### Crystals of four elements: effective electron mass and Poisson's ratio

Below are the effective electron mass and Poisson's ratio of 9 crystals of four elements. None of these numbers are measured. They come from PBE calculations done in VASP 6.6.1.

```
crystal,electron mass (mₑ),Poisson's ratio
KNaSb2O6 (R3),0.4,0.2299
AlGa2P2N (Cm),0.1,0.2456
BaSn2PbO6 (P4/mmm),0.2,0.2527
Mg4HfSiO8 (C2/m),0.4,0.2775
Cs3KAg2As2 (Pm),0.3,0.3327
Mg2Cd2Te3Se (R3m),0.1,0.3402
Zr2SiSnO8 (I-4m2),0.7,0.3470
GaInCu2O4 (P2/m),0.5,0.3472
ScGaAu2S4 (P-3m1),0.2,0.3578
```

The mean effective electron mass is 0.4 mₑ for the 5 crystals that contain oxygen and 0.2 mₑ for all the others. The effective electron mass does not say much about the Poisson's ratio here. The two do not follow any clear pattern.